Change in volume per atom and distance to the site's neighbours of point defects in crystals that contain oxygen from calculation

Calculations with the unnamed plane-wave code at the PBEsol level yielded the change in volume per atom and distance to the site's neighbours reported below for 12 point defects in crystals that contain oxygen.

| crystal | crystal structure | defect | change in volume (%) | mean distance to neighbours (Å) |
|---|---|---|---|---|
| Ta2O5 | Pmmn | 25% Al | −3.481 | 1.915 |
| Al2NiO4 | spinel | Ge-doped, cell of 56 atoms | 0.692 | 1.912 |
| Li2NbBiO6 | R-3 | 14.3% Sn | −0.350 | 2.067 |
| Si2GeO6 | C2 | Ga-doped, cell of 36 atoms | 1.428 | 1.819 |
| MoBi6O12 | R-3 | 8.33% S | 8.546 | 2.648 |
| Ba3ZrHf2O9 | P4/mmm | Nb-doped, cell of 30 atoms | −0.998 | 2.035 |
| Li2FeCoO4 | R-3m | Mg-doped, cell of 32 atoms | 2.432 | 2.038 |
| BaO | NiAs type | 6.25% Br | 4.630 | 3.037 |
| Bi2SeO2 | I4/mmm | 25% Ga | −2.426 | 1.904 |
| Pt2Bi2O7 | Fd-3m | Cr-doped, cell of 44 atoms | −1.108 | 1.957 |
| YGaO3 | P6_3cm | Pb-doped, cell of 30 atoms | 4.104 | 2.258 |
| TiWO4 | Imm2 | Sc-doped, cell of 24 atoms | 5.622 | 2.064 |

The largest change in volume per atom in the table is found for MoBi6O12 with 8.33% S, at 8.546 %, and the smallest for Ta2O5 with 25% Al, at −3.481 %. The change in volume per atom and the distance to the site's neighbours tend to increase together, so that crystals whose change in volume per atom is larger mostly show a larger distance to the site's neighbours. For Ga-doped Si2GeO6 and Cr-doped Pt2Bi2O7 the tendency does not hold. With 1.428 %, the change in volume per atom of Ga-doped Si2GeO6 is larger than the −1.108 % of Cr-doped Pt2Bi2O7, yet its distance to the site's neighbours, 1.819 Å, is smaller than 1.957 Å.